### Films that contain platinum: work function, surface energy and density of states near the Fermi level

The table gives calculated values for 10 films that contain platinum. It shows the work function, surface energy and density of states near the Fermi level. We used PBEsol in Quantum ESPRESSO 7.5 for all of them.

```
crystal         crystal structure    film  work function (eV)  surface energy (J/m²)  DOS within 0.2 eV of the Fermi level (states/eV per atom)
Cu5Pt(100)                   C2/m  15.7 Å                4.65                  1.856                                                        0.4
NiPt2Te3(001)                C2/m   7.6 Å                4.71                  0.654                                                        0.4
PdPtSiGe(110)              Pmc2_1   9.3 Å                4.83                  1.189                                                        0.4
PtSb2(11-20)                P-3m1   5.9 Å                4.86                  0.989                                                        0.6
Al3Ni2Pt(100)                Cmmm   4.1 Å                4.88                  1.695                                                        0.6
Al3CoPtIr(110)               P4mm   8.1 Å                5.04                  2.121                                                        0.6
Pt2Ge(10-10)                P-62m  11.7 Å                5.15                  1.604                                                        0.3
NiPt(10-10)                  R-3m   5.4 Å                5.24                  2.323                                                        1.6
PtIr4(110)                   I4/m   4.3 Å                5.26                  3.483                                                        1.7
PtRu5(010)                   Pmmn   6.4 Å                5.36                  3.286                                                        1.2
```

The highest density of states near the Fermi level belongs to PtIr4(110), with 1.7 states/eV per atom. The lowest density of states near the Fermi level belongs to Pt2Ge(10-10), with 0.3 states/eV per atom. The surface energy and the density of states near the Fermi level tend to rise together. A crystal with a higher surface energy usually has a higher density of states near the Fermi level too. Compare Cu5Pt(100) with PtSb2(11-20). The surface energy is higher for Cu5Pt(100) (1.856 J/m²) than for PtSb2(11-20) (0.989 J/m²). But the density of states near the Fermi level of Cu5Pt(100) (0.4 states/eV per atom) is lower than that of PtSb2(11-20) (0.6 states/eV per atom).